# Mean nearest-neighbour distance and density across a set of crystals of space group I-42d that contain nitrogen

Using VASP at the HSE06 level, we computed the mean nearest-neighbour distance and density of 7 crystals of space group I-42d that contain nitrogen. The table collects these results. The mean atomic mass in the table is not a result of the calculations. It follows from the formula alone.

```
crystal,mean atomic mass (u),mean nearest-neighbour distance (Å),density (g/cm³)
CuSbN2,53.3,2.0288,6.62
CdGeN2,53.3,1.9615,6.79
MgGeN2,31.2,1.9174,4.45
CuAsN2,41.6,1.8747,6.20
CuPN2,30.6,1.7571,5.32
MgCN2,16.1,1.4274,1.90
ZnCN2,26.4,1.4156,3.25
```

The density is highest for CdGeN2, at 6.79 g/cm³, and lowest for MgCN2, at 1.90 g/cm³. Crystals with a higher density mostly have a higher mean atomic mass as well, although this is a tendency rather than a strict rule. Compare CuPN2 with MgGeN2. Although CuPN2 has the higher density of the two (5.32 g/cm³ against 4.45 g/cm³), its mean atomic mass of 30.6 u is lower than the 31.2 u of MgGeN2. Compared with CuPN2, the crystal MgGeN2 has heavier atoms but is still less dense. Its atoms take up more room, 11.7 Å³ against 9.6 Å³ per atom. With density equal to mean atomic mass divided by volume per atom, the larger volume explains the difference completely. Along CuPN2 5.32 g/cm³, CuAsN2 6.20 g/cm³, CuSbN2 6.62 g/cm³, where a single element is replaced by the next one down its group, the density increases steadily.